Below are 7 crystals of three elements with their bulk modulus, Debye temperature and volume per atom. All values are calculated, with PET-OMAD-S in UPET.

| crystal | structure | bulk modulus (GPa) | elastic Debye temperature (K) | volume per atom (Å³) |
|---|---|---|---|---|
| CdHg3S4 | P-43m | 58.97 | 167.43 | 25.2 |
| CoNi3Si8 | Pm-3m | 164.19 | 535.67 | 12.8 |
| Cs2HgO2 | I4/mmm | 23.92 | 141.18 | 27.4 |
| TaNbRu2 | P4/mmm | 236.39 | 327.92 | 15.6 |
| Zn3Cu7Au2 | P321 | 137.44 | 257.85 | 12.9 |
| Ba3CdO4 | Pm-3m | 76.72 | 316.13 | 19.2 |
| MgZnSe2 | P-4m2 | 53.09 | 245.40 | 24.2 |

The Debye temperature ranges from 141.18 K for Cs2HgO2 to 535.67 K for CoNi3Si8. The bulk modulus tends to grow with the Debye temperature, with some exceptions. The tendency does not hold for CoNi3Si8 and TaNbRu2. The Debye temperature of CoNi3Si8 is higher (535.67 K against 327.92 K), but its bulk modulus (164.19 GPa) is lower than that of TaNbRu2 (236.39 GPa).